**Films with (110) faces that contain germanium: band gap and ionisation energy**

The data set covers 14 films with (110) faces that contain germanium. For each crystal it gives band gap and ionisation energy, calculated with r2SCAN using VASP.

```
crystal            crystal structure             film  band gap (eV)  ionisation energy (eV)
SiGe(110)                zinc blende  9.9 Å, H-capped           1.32                     4.6
MgGeP2(110)                    I-42d            4.1 Å           1.62                     5.9
ZrGeTe4(110)                  Cmc2_1            7.7 Å           0.55                     4.9
CdGeAs2(110)                   I-42d            8.6 Å           0.81                     5.2
Ge2N2O(110)                   Cmc2_1            4.9 Å           2.39                     6.8
Ga2GeS(110)                    I-42d           11.9 Å           1.17                     5.1
GeO2(110)                      I-42d            9.0 Å           2.85                     8.5
ZnCu2GeSe2S2(110)             Pmn2_1           10.0 Å           1.28                     5.0
Ge(110)                         Ia-3  7.4 Å, H-capped           0.83                     4.6
SiGeO4(110)                   C222_1            5.0 Å           5.01                     8.8
Si3Ge(110)                      Cmcm  6.3 Å, H-capped           1.62                     5.0
Ge3C2(110)                      Imm2            8.1 Å           0.19                     4.8
SiGe2Sn(110)                   I-42d  8.4 Å, H-capped           1.40                     4.7
ThGeO4(110)                 I4_1/amd           12.8 Å           4.15                     7.4
```

- The band gap ranges from 0.19 eV for Ge3C2(110) to 5.01 eV for SiGeO4(110).
- Where the ionisation energy is higher, the band gap is usually larger too.
- CdGeAs2(110) and SiGe2Sn(110) are one exception to this. The ionisation energy of CdGeAs2(110) is higher (5.2 eV against 4.7 eV). Its band gap is smaller (0.81 eV against 1.40 eV).
- The mean band gap is 3.60 eV for the 4 crystals that contain oxygen. For the remaining crystals it is 1.08 eV.